## Crystals of space group P-6m2 that contain boron: volume per atom and density

Calculated values, PBE in VASP 6.6.1: volume per atom and density for 12 crystals of space group P-6m2 that contain boron, one row per crystal. I took the mean atomic mass from the formula, not from the calculations.

```
crystal   volume per atom (Å³)  mean atomic mass (u)  density (g/cm³)
B2SbI3                    29.3                  87.3              4.9
In2BAs3                   23.3                  77.5              5.5
Sc3B2Br3                  21.2                  49.5              3.9
Pd4B                      14.3                  87.3             10.2
Si7B                      13.3                  25.9              3.2
Li2B3                     12.6                   9.3              1.2
Mg2B3                     12.3                  16.2              2.2
SiB2                      10.2                  16.6              2.7
Ru3B5                      9.3                  44.7              8.0
SiB5                       7.8                  13.7              2.9
B6N                        7.6                  11.3              2.5
B5N                        7.6                  11.3              2.5
```

The density and the mean atomic mass tend to rise together in this table, although a few rows break the pattern. I note Ru3B5 as an exception. Against B2SbI3, it has the higher density (8.0 g/cm³ against 4.9 g/cm³), while its mean atomic mass is lower (44.7 u against 87.3 u). B2SbI3 is the less dense of the two even though its atoms are heavier. The reason is that they take up more room, 29.3 Å³ per atom against 9.3 Å³ for Ru3B5.